## Computed density of states near the Fermi level and work function of films with (110) faces

Each row of the table is one of 9 films with (110) faces. The columns hold density of states near the Fermi level and work function, and these were computed in VASP 6.6.1 with PBE. A different method, PBEsol, was used to relax the structures first.

```
crystal	crystal structure	film	DOS within 0.2 eV of the Fermi level (states/eV per atom)	work function (eV)
ScRu(110)	CsCl type	6.7 Å	1.14	4.2
Hf2Au(110)	I4/mmm	11.3 Å	1.10	3.9
Fe(110)	bcc	17.7 Å	1.04	4.8
TiZn2Pd(110)	P4/mmm	8.5 Å	0.88	4.3
LiIn2Ru(110)	Heusler	11.4 Å	0.56	4.2
TaC(110)	rock salt	7.9 Å	0.46	4.0
ZnCu2Hg(110)	Pmmm	4.3 Å	0.43	4.4
LiZn(110)	CsCl type	17.2 Å	0.34	3.4
Au(110)	fcc	4.3 Å	0.33	5.1
```

Knowing the density of states near the Fermi level of a crystal here tells us little about its work function. The two are not clearly related. ScRu(110) has the highest density of states near the Fermi level in the table, 1.14 states/eV per atom. At the other end, Au(110) has the lowest density of states near the Fermi level, 0.33 states/eV per atom.